Calculated band gaps of crystals that contain antimony

The table below lists the band gaps of 6 crystals that contain antimony, calculated with r2SCAN in VASP 6.6.1. The geometries were taken from an earlier relaxation carried out with PBE+D3(BJ). Unlike the other columns, the mean atomic mass is derived from the formula alone and was not calculated.

| crystal | mean atomic mass (u) | band gap (eV) |
|---|---|---|
| BiSbS3 (R3m) | 85 | 0.584 |
| Sc2Sb2Te3Se3 (R3m) | 95 | 0.278 |
| BiSbTe3 (R3m) | 143 | 0.241 |
| BiSbSe3 (R3m) | 114 | 0.150 |
| AlBSbN (P-6m2) | 43 | 0.000 |
| TaSbAs2Cl2 (P-6m2) | 87 | 0.000 |

Along the series BiSbS3 0.584 eV, BiSbSe3 0.150 eV, BiSbTe3 0.241 eV, in which a single element is exchanged for the one below it in its group, the band gap shows no steady trend. For the crystals listed, the mean atomic mass gives no reliable indication of the band gap. The 3 crystals that contain bismuth have a mean band gap of 0.325 eV, compared with 0.093 eV for the remaining ones.